Here are calculated elastic constant C11 and Young's modulus for 9 crystals that contain barium. The calculations were done with PET-OMat-S in UPET. Mean atomic masses are not from the calculations but from the formulas.

| crystal | structure | C11 (GPa) | Young's modulus (GPa) | mean atomic mass (u) |
|---|---|---|---|---|
| Ba2YNbO6 | Fm-3m | 260.4 | 193 | 55.25 |
| BaHfMn2O6 | R3 | 237.2 | 139 | 52.17 |
| Ba2EuSi6 | P-3m1 | 99.8 | 76 | 66.13 |
| BaNi2AsP | I4mm | 125.3 | 76 | 72.12 |
| Ba3Sr3Zn2N6 | P-6 | 75.9 | 70 | 63.55 |
| BaGa3Cu | I4mm | 87.0 | 70 | 82.01 |
| Ba2Pd4As3P | P4mm | 123.5 | 67 | 95.61 |
| BaPd2Bi2 | P4/mmm | 81.6 | 42 | 153.63 |
| BaSrMg4 | P6_3mc | 34.7 | 23 | 53.70 |

Of all entries, Ba2YNbO6 has the highest Young's modulus, at 193 GPa, and BaSrMg4 has the lowest, at 23 GPa. I see a general tendency for a higher Young's modulus to go with a higher elastic constant C11. One case against the trend: for Ba3Sr3Zn2N6 the Young's modulus is 70 GPa and the elastic constant C11 is 75.9 GPa, for Ba2Pd4As3P the Young's modulus is 67 GPa and the elastic constant C11 is 123.5 GPa. The higher Young's modulus here comes with the lower elastic constant C11.